**Results for films with (001) faces: density of states near the Fermi level and work function**

The table below lists the density of states near the Fermi level and work function of 8 films with (001) faces, as they were calculated with rev-vdW-DF2 in VASP. The atomic positions and cells had been relaxed with r2SCAN before the present calculations were made.

```
crystal,crystal structure,film,DOS within 0.2 eV of the Fermi level (states/eV per atom),work function (eV)
Sr2AlO4(001),I4/mmm,18.7 Å,1.1,4.36
NiGe(001),Pnma,11.5 Å,0.5,4.66
FeCo4Ni4(001),I4/mmm,6.9 Å,1.4,4.98
W3Mo2(001),C2/m,14.9 Å,0.7,4.12
Sr2VO4(001),I4/mmm,12.6 Å,0.4,2.08
CsO2(001),I4/mmm,10.7 Å,2.4,4.38
TiGe2(001),Fddd,10.9 Å,0.8,4.34
TaC(001),rock salt,4.4 Å,0.4,3.63
```

The largest work function in the table was that of FeCo4Ni4(001), 4.98 eV, and the smallest was that of Sr2VO4(001), 2.08 eV. Where the work function was larger, the density of states near the Fermi level was mostly higher too.

This did not hold for NiGe(001) and Sr2AlO4(001). The work function of NiGe(001) was larger (4.66 eV against 4.36 eV), while its density of states near the Fermi level was lower (0.5 states/eV per atom against 1.1 states/eV per atom). With a work function of 4.38 eV for CsO2(001) and 4.34 eV for TiGe2(001), the two were almost equal in this respect, yet their density of states near the Fermi level differed clearly, at 2.4 states/eV per atom against 0.8 states/eV per atom.